Here we look at 11 crystals of space group Pm that contain phosphorus. For each one, the formation energy, volume per atom and band gap were computed with r2SCAN, using VASP, and the results are collected in the table.

| crystal | formation energy (eV/atom) | volume per atom (Å³) | band gap (eV) |
|---|---|---|---|
| In3P2N | -0.177 | 21.878 | 0.0 |
| In4Sb2AsP | -0.266 | 31.076 | 0.0 |
| In6SbAsP4 | -0.327 | 27.602 | 0.2 |
| Ga6Sb2AsP3 | -0.356 | 23.293 | 0.5 |
| Ga4PN3 | -0.432 | 13.387 | 0.0 |
| AlGa2BP2N2 | -0.475 | 13.506 | 0.3 |
| AlGa3PN3 | -0.597 | 13.226 | 0.0 |
| Al3GaAs3P | -0.600 | 22.210 | 1.7 |
| ScAl2GaP4 | -0.746 | 21.741 | 1.8 |
| Al3GaPN3 | -1.004 | 12.681 | 0.8 |
| Nb2SbPO10 | -2.171 | 13.846 | 0.9 |

Sort the rows by band gap and the formation energy mostly drops as you go, so a larger band gap usually means a lower formation energy. Ga6Sb2AsP3 and AlGa3PN3 run against this tendency. Ga6Sb2AsP3 has the larger band gap of the two (0.5 eV and 0.0 eV), while its formation energy is higher (-0.356 eV/atom and -0.597 eV/atom). In6SbAsP4 and Ga4PN3 break the trend as well: In6SbAsP4 has the larger band gap (0.2 eV against 0.0 eV), yet its formation energy of -0.327 eV/atom is higher than the -0.432 eV/atom of Ga4PN3.